Calculations with MACE-MPA-0 in MACE 0.3.16 gave volume per atom and density for 16 crystals of space group R3m, as tabulated below. The mean atomic mass column is derived from the formula and was not calculated.

```
crystal,volume per atom (Å³),mean atomic mass (u),density (g/cm³)
CaCO3,12.10,20.02,2.75
CuPS2,19.19,39.66,3.43
Mg4HgSe2S3,25.57,55.19,3.58
Al4As3N,19.98,43.34,3.60
AlGa7P6N2,18.33,45.56,4.13
Ga5P4N,19.01,48.65,4.25
Si4Ge4SnC,20.72,53.36,4.28
MgZnTe2,32.22,86.22,4.44
Al7GaAg4,19.21,57.51,4.97
In5AsP3N,24.91,75.60,5.04
Al2BiSb,31.45,96.18,5.08
Ga7As3PN3,17.95,56.13,5.19
InCuSe2,25.25,84.08,5.53
Li4In2CoAu,16.32,64.16,6.53
ZrTaSiN,14.66,78.57,8.90
Co2Ni3Cu2,11.19,60.15,8.93
```

In most pairs of crystals, the one with the higher density also has the higher mean atomic mass. Co2Ni3Cu2 and MgZnTe2 run against this tendency. Co2Ni3Cu2 has the higher density, 8.93 g/cm³ against 4.44 g/cm³, yet its mean atomic mass is lower: 60.15 u against 86.22 u. Although the atoms of MgZnTe2 are heavier than those of Co2Ni3Cu2, MgZnTe2 is the less dense crystal. Its atoms take up more room, 32.22 Å³ against 11.19 Å³ per atom, and this outweighs the higher mass. Of all entries, Co2Ni3Cu2 shows the highest density and CaCO3 the lowest: 8.93 g/cm³ against 2.75 g/cm³.